Here 9 films with (010) faces that contain tin are listed with band gap, ionisation energy and electron affinity. These values were calculated in VASP with HSE06. The structures used here come from an earlier relaxation with PBE.

```json
[
  {"crystal": "GeSnO4(010)", "crystal structure": "Cmmm", "film": "6.6 Å", "band gap (eV)": 2.686, "ionisation energy (eV)": 8.9, "electron affinity (eV)": 6.218},
  {"crystal": "SnO2(010)", "crystal structure": "Pbcn", "film": "11.7 Å", "band gap (eV)": 2.444, "ionisation energy (eV)": 8.5, "electron affinity (eV)": 6.051},
  {"crystal": "SiGe3Sn2(010)", "crystal structure": "Cm", "film": "4.3 Å, H-capped", "band gap (eV)": 2.428, "ionisation energy (eV)": 5.4, "electron affinity (eV)": 2.976},
  {"crystal": "Sn2Pb3S5(010)", "crystal structure": "C2/m", "film": "4.2 Å", "band gap (eV)": 2.264, "ionisation energy (eV)": 5.3, "electron affinity (eV)": 3.026},
  {"crystal": "SiGeSn(010)", "crystal structure": "Cm", "film": "8.4 Å, H-capped", "band gap (eV)": 1.768, "ionisation energy (eV)": 5.0, "electron affinity (eV)": 3.250},
  {"crystal": "SnS(010)", "crystal structure": "Pnma", "film": "8.1 Å", "band gap (eV)": 1.623, "ionisation energy (eV)": 5.5, "electron affinity (eV)": 3.839},
  {"crystal": "Si4GeSn(010)", "crystal structure": "Imm2", "film": "8.1 Å, H-capped", "band gap (eV)": 1.575, "ionisation energy (eV)": 4.9, "electron affinity (eV)": 3.322},
  {"crystal": "SnPbTeS(010)", "crystal structure": "Cm", "film": "8.8 Å", "band gap (eV)": 1.467, "ionisation energy (eV)": 4.9, "electron affinity (eV)": 3.424},
  {"crystal": "GeSn(010)", "crystal structure": "Imm2", "film": "7.2 Å, H-capped", "band gap (eV)": 0.673, "ionisation energy (eV)": 4.9, "electron affinity (eV)": 4.225}
]
```

The table shows a tendency. As the ionisation energy grows, the band gap mostly grows as well. Compare SnS(010) with Sn2Pb3S5(010). The ionisation energy of SnS(010) is higher: 5.5 eV against 5.3 eV. The band gap of SnS(010) is smaller: 1.623 eV against 2.264 eV.